Calculated maximum gap near the Fermi level and maximum atomic spin moment, point defects in crystals that contain niobium

Below: maximum gap near the Fermi level and maximum atomic spin moment for 15 point defects in crystals that contain niobium, as calculated with PBEsol in Quantum ESPRESSO.

```
crystal    crystal structure                                      defect  max. gap near the Fermi level (eV)  max. spin moment of an atom (μB)
LaNbSi2O8              I-4m2                  Fe-doped, cell of 48 atoms                                 0.7                               1.4
Y2TaNbO8                  C2  middle pair of N dopants, cell of 24 atoms                                 2.1                               1.1
YNbGe2O8                 I-4  Ge vacancy (site 2 of 2), cell of 23 atoms                                 2.2                               0.6
NbSe2Br2                   –           Hf-doped, sheet, cell of 30 atoms                                 0.6                               0.5
La2TaNbO8                 P2  La vacancy (site 2 of 2), cell of 23 atoms                                 2.5                               0.4
TaNbV2O10                 P4                                        5% N                                 1.0                               0.4
Li2NbAgS4              P-42m                                    6.25% Br                                 1.7                               0.3
NbS2I2                     –                             8.33% Te, sheet                                 0.9                               0.3
NbSi2BiO8              I-4m2                   F-doped, cell of 36 atoms                                 1.1                               0.2
ScNbO4                  P2/c           Sc interstitial, cell of 25 atoms                                 2.4                               0.2
LiNbO3                   R-3                  Pb-doped, cell of 40 atoms                                 2.5                               0.2
Li2TaNbO6                 R3            F interstitial, cell of 41 atoms                                 3.2                               0.2
NaLiNb2O6                 R3                  Ti-doped, cell of 40 atoms                                 3.9                               0.2
Li7NbO6                   R3  Li vacancy (site 3 of 3), cell of 27 atoms                                 3.8                               0.1
LiNbF6                   R-3                Li vacancy, cell of 31 atoms                                 5.3                               0.1
```

Crystals with a larger maximum atomic spin moment mostly had a smaller maximum gap near the Fermi level. The La vacancy in La2TaNbO8 and F-doped NbSi2BiO8 were one exception. Although the La vacancy in La2TaNbO8 had the larger maximum atomic spin moment (0.4 μB, against 0.2 μB for F-doped NbSi2BiO8), its maximum gap near the Fermi level of 2.5 eV was larger than the 1.1 eV of F-doped NbSi2BiO8. The mean maximum gap near the Fermi level was 3.4 eV among the 6 crystals that contain lithium and 1.5 eV among the rest. The maximum gap near the Fermi level was largest for the Li vacancy in LiNbF6 (5.3 eV) and smallest for Hf-doped NbSe2Br2 (0.6 eV).